# Calculated band gaps for crystals that contain selenium

Below are band gaps for 17 crystals that contain selenium. The values come from rev-vdW-DF2 calculations run in VASP 6.6.1. Before these calculations, all structures had been relaxed with PBE. Unlike the other columns, the mean atomic mass needs no calculation. The formula fixes it.

| crystal | structure | mean atomic mass (u) | band gap (eV) |
|---|---|---|---|
| Mn2TeSe | P3m1 | 79 | 0.00 |
| Zn2SeS | Pmc2_1 | 60 | 1.43 |
| Zn2SeS | R3m | 60 | 1.24 |
| SnPb6Se7 | I4/mmm | 137 | 0.16 |
| NaBiSe2 | R-3m | 97 | 1.04 |
| Cs4SnPbSe6 | Cm | 111 | 1.00 |
| Hg2TeSe | P3m1 | 152 | 0.00 |
| Hf3TiSe8 | Pmm2 | 101 | 0.27 |
| Zr3HfSe8 | I-42m | 90 | 0.56 |
| RhSe2 | Pa-3 | 87 | 0.00 |
| RbTeSeO6 | Imma | 43 | 0.00 |
| Cd3SeS2 | P3m1 | 80 | 0.53 |
| WSe3 | P4/nmm | 105 | 0.00 |
| Cd2SeS | R-3m | 84 | 0.00 |
| GeSb2Se4 | I-4m2 | 90 | 0.00 |
| NaBiSe2 | Fd-3m | 97 | 1.34 |
| RbK3SeS4 | R3m | 46 | 1.33 |

Sorting by band gap does not bring out any clear order in mean atomic mass.